The effective electron mass, effective hole mass and formation energy of 12 crystals of three elements were determined by r2SCAN calculations in VASP 6.6.1 and are presented below. Unlike the other columns, the mean atomic mass is determined by the formula alone and not by the calculations.

| crystal | structure | electron mass (mₑ) | hole mass (mₑ) | formation energy (eV/atom) | mean atomic mass (u) |
|---|---|---|---|---|---|
| Si3GeO8 | C2 | 0.579 | 2.405 | -2.72 | 23.7 |
| SrTiO3 | cubic perovskite | 0.604 | 1.150 | -3.50 | 36.7 |
| K2SnO3 | Pnma | 0.436 | 3.453 | -1.83 | 40.8 |
| HfGe3O8 | P-42m | 0.304 | 1.753 | -2.17 | 43.7 |
| ZnMoN2 | P6_3/mmc | 0.525 | 0.796 | -0.45 | 47.3 |
| Al7As6P | R3m | 0.321 | 0.294 | -0.64 | 47.8 |
| HfSn5N8 | I-4 | 0.140 | 0.547 | -0.13 | 63.1 |
| HfSnS4 | Cm | 0.427 | 1.391 | -0.94 | 70.9 |
| KTlCl2 | P-3m1 | 0.466 | 1.312 | -1.67 | 78.6 |
| MnCd3Te4 | Pmm2 | 0.147 | 0.295 | -0.57 | 112.8 |
| GaIn3Te4 | I422 | 0.171 | 0.353 | -0.32 | 115.6 |
| Pb4Se3S | I4/mmm | 0.170 | 0.134 | -0.69 | 137.2 |

- With some exceptions, the crystals with a larger effective electron mass show a lower mean atomic mass.
- One departure from the trend concerns KTlCl2 and HfGe3O8: the effective electron mass of KTlCl2 is larger (0.466 mₑ versus 0.304 mₑ), yet its mean atomic mass (78.6 u) is higher than that of HfGe3O8 (43.7 u).
- The 4 crystals that contain oxygen have a mean effective electron mass of 0.481 mₑ, compared with 0.296 mₑ for the remaining entries.